The table below gives the mean nearest-neighbour distance, density and elastic constant C33 for 7 crystals of three elements. All values were obtained from vdW-DF-C09 calculations carried out in SIESTA 5.4.2.

```
crystal,mean nearest-neighbour distance (Å),density (g/cm³),C33 (GPa)
SnPbO2 (P4/nmm),2.293,7.8,26
Al2TeSe (R3m),2.572,3.9,33
Cs2BrF (P4/mbm),3.027,4.7,49
ZrSnSe4 (P-3m1),2.718,5.7,54
Ge3Te2Se (P3m1),2.822,5.9,68
GaAlAs2 (R3m),2.471,4.4,139
Sr2PbO4 (I4/mmm),2.204,6.4,213
```

Within this set, the mean nearest-neighbour distance and the elastic constant C33 show no clear relation to each other. Of all entries, the elastic constant C33 is highest for Sr2PbO4, at 213 GPa, and lowest for SnPbO2, at 26 GPa.